Below you'll find density of states near the Fermi level, density and volume per atom for 10 crystals of space group C222. These are calculated values (r2SCAN, run in the unnamed code).

```
crystal        DOS within 0.2 eV of the Fermi level (states/eV per atom)  density (g/cm³)  volume per atom (Å³)
TiV2Si6                                                            0.312              4.5                 12.96
TiMo2Si6                                                           0.338              5.6                 13.51
TiTa2Si6                                                           0.228              7.5                 14.26
Ti2MoSi4Ge2                                                        0.283              5.8                 14.29
TiNb2Si6                                                           0.242              5.2                 14.37
Zr2Ni2IrRuSi4                                                      0.476              8.1                 14.48
V2Zn5Al                                                            0.352              6.5                 14.59
Ga8AuSb                                                            0.297              7.4                 19.69
AgAuSn8                                                            0.428              8.1                 25.63
AuSn2Sb2                                                           0.432              8.5                 26.43
```

- At the top end for volume per atom is AuSn2Sb2 with 26.43 Å³. At the bottom is TiV2Si6 with 12.96 Å³.
- As a rule, a larger volume per atom goes along with a higher density in this table, though it doesn't hold for every pair.
- A case that breaks the pattern is TiNb2Si6. Its volume per atom is larger than that of TiTa2Si6 (14.37 Å³ vs. 14.26 Å³), and still its density is lower, 5.2 g/cm³ against 7.5 g/cm³ for TiTa2Si6.
- Keep in mind that density is just mean atomic mass over volume per atom. If you use u and Å³, a factor of 1.6605 turns the result into g/cm³.
- A similar volume per atom doesn't mean a similar density here. TiTa2Si6 and TiNb2Si6 have 14.26 Å³ and 14.37 Å³, but 7.5 g/cm³ and 5.2 g/cm³.